Calculated electron affinity, ionisation energy and band gap of films that contain oxygen

We report here the electron affinity, ionisation energy and band gap of 6 films that contain oxygen. Each value comes from a PBE+D3(BJ) calculation run in CP2K. The geometries were taken from an earlier relaxation with r2SCAN.

```
crystal          crystal structure    film  electron affinity (eV)  ionisation energy (eV)  band gap (eV)
Zn2CuAs2O8(001)                P-1  18.8 Å                   5.553                    7.63            2.1
SrBiClO2(100)                 Cmcm  11.4 Å                   4.314                    5.82            1.5
Si2N2O(110)                 Cmc2_1   4.7 Å                   3.405                    6.79            3.4
Mg2Ge3O8(100)                 C2/m   4.9 Å                   2.104                    5.20            3.1
Ca4P2O(100)                 I4/mmm   9.0 Å                   1.955                    2.94            1.0
K2O(110)              antifluorite   4.5 Å                   1.342                    2.29            0.9
```

The highest ionisation energy in the table belongs to Zn2CuAs2O8(001), at 7.63 eV, and the lowest to K2O(110), at 2.29 eV. When the crystals are compared pairwise, the one with the higher ionisation energy mostly has the larger electron affinity too. Against this trend, Si2N2O(110) has a higher ionisation energy than SrBiClO2(100) (6.79 eV versus 5.82 eV), and still the electron affinity of Si2N2O(110) is smaller: 3.405 eV against 4.314 eV.